The following 8 crystals that contain oxygen are listed with their mean nearest-neighbour distance and density, as calculated in UPET 0.3.1 with PET-OMat-S. Mean atomic masses are taken from the formulas, not from the calculations.

```
crystal,mean nearest-neighbour distance (Å),mean atomic mass (u),density (g/cm³)
CeZnSbO (P4/nmm),2.56,86,6.920
K2Mn2O3 (P2_1/c),2.25,34,3.280
NaLaHf2O6 (Fm-3m),2.22,61,7.375
Cs2AuPtO6 (Fm-3m),2.21,75,7.901
Hf3NbO8 (P-4m2),2.06,63,9.365
CaAl2O4 (P2_1/m),1.97,23,3.520
CaNi4O8 (R-3m),1.93,31,4.243
HfSiO4 (I4_1/amd),1.72,45,6.826
```

In most cases, the higher the mean atomic mass, the higher the density. Compare CeZnSbO and Hf3NbO8: mean atomic mass 86 u against 63 u, density 6.920 g/cm³ against 9.365 g/cm³. Here the higher mean atomic mass comes with a density that is lower.

CeZnSbO is less dense than Hf3NbO8 although its atoms are heavier. Its volume per atom is 20.591 Å³, against 11.177 Å³ for Hf3NbO8. Since density is mean atomic mass divided by volume per atom, this accounts for the difference. Of the crystals listed, Hf3NbO8 has the highest density and K2Mn2O3 the lowest.